**Crystals of space group P3m1 that contain sulfur compared by elastic constant C11, Debye temperature and mean nearest-neighbour distance**

Given: the elastic constant C11, Debye temperature and mean nearest-neighbour distance of 12 crystals of space group P3m1 that contain sulfur, as calculated with MACE-MPA-0 in MACE.

```
crystal     C11 (GPa)  elastic Debye temperature (K)  mean nearest-neighbour distance (Å)
ZnSiCS          168.4                         481.34                                 2.06
Zn5BeTeS5       113.4                         330.48                                 2.32
Zn5CdSeS5        99.7                         297.71                                 2.38
Zn5CdTeS5        84.7                         251.47                                 2.41
Zn2HgSeS2        81.9                         223.38                                 2.43
Mg8TeSe3S4       73.4                         276.86                                 2.53
SnPb2SeS2        72.4                         186.64                                 2.98
Cu4Te2SeS        66.8                         171.92                                 2.39
LiInS2           63.1                         248.65                                 2.43
Hg3TeSeS         61.2                         144.32                                 2.70
Cd4Hg2Te5S       55.2                         145.88                                 2.80
Zn3HgTe2S2       53.8                         156.79                                 2.50
```

SnPb2SeS2 has the largest mean nearest-neighbour distance in the table, 2.98 Å. ZnSiCS has the smallest mean nearest-neighbour distance, 2.06 Å. Crystals with a higher Debye temperature mostly have a smaller mean nearest-neighbour distance. Mg8TeSe3S4 and Cu4Te2SeS go against it. Although the Debye temperature of Mg8TeSe3S4 (276.86 K) is higher than that of Cu4Te2SeS (171.92 K), its mean nearest-neighbour distance (2.53 Å) is larger than the 2.39 Å of Cu4Te2SeS.